Table entries give the net spin moment per atom and volume per atom for 9 crystals of space group P-62m that contain silicon. These values come from PBE calculations carried out in VASP 6.6.1. The mean atomic mass requires no calculation of the crystal. It is fixed by the composition.

<table>
<tr><th>crystal</th><th>net moment per atom (μB)</th><th>mean atomic mass (u)</th><th>volume per atom (Å³)</th></tr>
<tr><td>CrAl9Si5Sn3</td><td>0.00</td><td>43.97</td><td>18.2</td></tr>
<tr><td>Al9FeHg3Si5</td><td>0.00</td><td>57.83</td><td>17.9</td></tr>
<tr><td>Mg3Ga9NiSi5</td><td>0.00</td><td>49.97</td><td>17.5</td></tr>
<tr><td>Mg3Al9CoSi5</td><td>0.00</td><td>28.62</td><td>16.6</td></tr>
<tr><td>Mg3Zn9CoSi5</td><td>0.00</td><td>47.82</td><td>15.7</td></tr>
<tr><td>Mg3V9FeSi5</td><td>0.13</td><td>40.43</td><td>14.7</td></tr>
<tr><td>PdRuSi</td><td>0.11</td><td>78.52</td><td>14.2</td></tr>
<tr><td>VNiSi</td><td>0.23</td><td>45.91</td><td>12.3</td></tr>
<tr><td>Co6Si2Ge</td><td>0.58</td><td>53.60</td><td>11.6</td></tr>
</table>

- Crystals with a larger net spin moment per atom tend to have a smaller volume per atom.
- The tendency does not hold for Mg3V9FeSi5 and PdRuSi: Mg3V9FeSi5 has the larger net spin moment per atom, 0.13 μB against 0.11 μB, but a larger volume per atom, 14.7 Å³ against 14.2 Å³.
- A mean volume per atom of 17.6 Å³ is found for the 3 crystals that contain aluminium. The rest of the table gives a mean of 14.3 Å³.
- The volume per atom ranges from 11.6 Å³ for Co6Si2Ge to 18.2 Å³ for CrAl9Si5Sn3.